The following table gives the density and maximum zone-centre phonon frequency without LO shift of 13 crystals that contain indium, as calculated with SevenNet-l3i5 in SevenNet 0.13.0. Unlike the other columns, the mean atomic mass was derived from the formula of each crystal rather than calculated.

```
crystal     structure  density (g/cm³)  mean atomic mass (u)  max. phonon at Γ, no LO shift (cm⁻¹)
Al4InN5          R-3m            5.216                    29                                   882
GaInCd3O6         R3m            6.243                    56                                   592
AlGa2InO6          R3            6.018                    38                                   647
YInN2            R-3m            6.966                    58                                   546
InBN2             R3m            5.933                    38                                  1144
InNiAu           P3m1           11.913                   123                                   236
AlIn2Cu3O6      P-3m1            5.866                    45                                   719
In4Cu          I4/mmm            7.286                   105                                   114
InAgTeS           R3m            6.618                    96                                   194
ScIn3O6            Cm            6.002                    49                                   616
NbInPb2O6      P4/mmm            8.265                    72                                   727
AlGaInN3         P2_1            5.573                    42                                   671
In2TeS           Fmmm            5.272                    97                                   293
```

In most cases, a higher maximum zone-centre phonon frequency without LO shift was accompanied by a lower mean atomic mass. This did not hold for NbInPb2O6 and AlGa2InO6. The maximum zone-centre phonon frequency without LO shift of NbInPb2O6, 727 cm⁻¹, exceeded that of AlGa2InO6, 647 cm⁻¹, but the mean atomic mass of NbInPb2O6 was higher, at 72 u against 38 u. The highest maximum zone-centre phonon frequency without LO shift in the table was found for InBN2 (1144 cm⁻¹), the lowest for In4Cu (114 cm⁻¹). The 4 crystals that contain nitrogen had a mean maximum zone-centre phonon frequency without LO shift of 811 cm⁻¹, against 460 cm⁻¹ for the others.